We compute the density and mean nearest-neighbour distance of 12 crystals of space group Fd-3m that contain oxygen with PET-OMat-S, using UPET, and collect the results in the table below. Unlike the other columns, the mean atomic mass is not a calculated result. It follows from the formula alone.

| crystal | density (g/cm³) | mean nearest-neighbour distance (Å) | mean atomic mass (u) |
|---|---|---|---|
| TiO2 | 1.8 | 1.82 | 26.62 |
| CO2 | 2.3 | 1.37 | 14.67 |
| Al2Si2O7 | 3.9 | 1.82 | 20.19 |
| Sc2Si2O7 | 4.2 | 1.86 | 23.46 |
| CsMo2O6 | 5.0 | 2.09 | 46.76 |
| Sc2Sn2O7 | 5.5 | 2.10 | 39.94 |
| Ga3O4 | 5.7 | 2.05 | 39.02 |
| LiRhO2 | 6.0 | 2.11 | 35.46 |
| Mg2Re2O7 | 6.8 | 2.01 | 48.46 |
| Gd2Sn2O7 | 7.4 | 2.14 | 60.36 |
| Dy2Hf2O7 | 9.1 | 2.13 | 72.18 |
| Ir3O4 | 12.4 | 2.09 | 91.52 |

The largest mean nearest-neighbour distance belongs to Gd2Sn2O7 (2.14 Å) and the smallest mean nearest-neighbour distance to CO2 (1.37 Å). The density and the mean nearest-neighbour distance follow a common trend: where the density is higher, the mean nearest-neighbour distance is usually larger too. Compared with Sc2Sn2O7, Mg2Re2O7 has a higher density (6.8 g/cm³ against 5.5 g/cm³), yet a smaller mean nearest-neighbour distance (2.01 Å against 2.10 Å), contrary to the trend. We find a further counterexample in Ir3O4 and LiRhO2. With 12.4 g/cm³, Ir3O4 has the higher density, while LiRhO2 reaches 6.0 g/cm³. The mean nearest-neighbour distance of Ir3O4, however, is smaller, at 2.09 Å compared with 2.11 Å for LiRhO2.